# Crystals that contain magnesium and their calculated effective hole mass, formation energy and minimum direct gap

The following table gives calculated values of effective hole mass, formation energy and minimum direct gap for 9 crystals that contain magnesium. The calculations were carried out in Quantum ESPRESSO at the PBEsol level.

```
crystal            hole mass (mₑ)  formation energy (eV/atom)  minimum direct gap (eV)
MgZn2CdTe4 (Pm)              0.23                     -0.4718                     1.01
MgZn5O6 (P31m)               0.59                     -1.6753                     1.13
MgZn3CdSe5 (Imm2)            0.29                     -0.7380                     1.15
Mg3Sn2O5 (I4/mmm)            0.86                     -1.8932                     1.18
MgZn3Te4 (I-42m)             0.23                     -0.4865                     1.43
MgAlGaO4 (Imma)              1.63                     -2.6304                     3.92
Mg3ZnSi4N8 (P1)              1.21                     -1.2145                     4.18
MgO (rock salt)              0.84                     -2.7874                     4.63
MgWO4 (Cmcm)                 1.43                     -2.4133                     4.70
```

As a rule, though not without exceptions, the crystals with a larger effective hole mass are also those with a larger minimum direct gap. An exception to the trend appears when MgZn5O6 is compared with MgZn3Te4. The effective hole mass of MgZn5O6, 0.59 mₑ, is larger than that of MgZn3Te4, 0.23 mₑ, and still its minimum direct gap is smaller, 1.13 eV against 1.43 eV. The calculated minimum direct gap reaches its largest value for MgWO4, namely 4.70 eV, and its smallest for MgZn2CdTe4, namely 1.01 eV. Splitting the table into the 5 crystals that contain zinc and the rest, we obtain mean minimum direct gap values of 1.78 eV and 3.61 eV, respectively.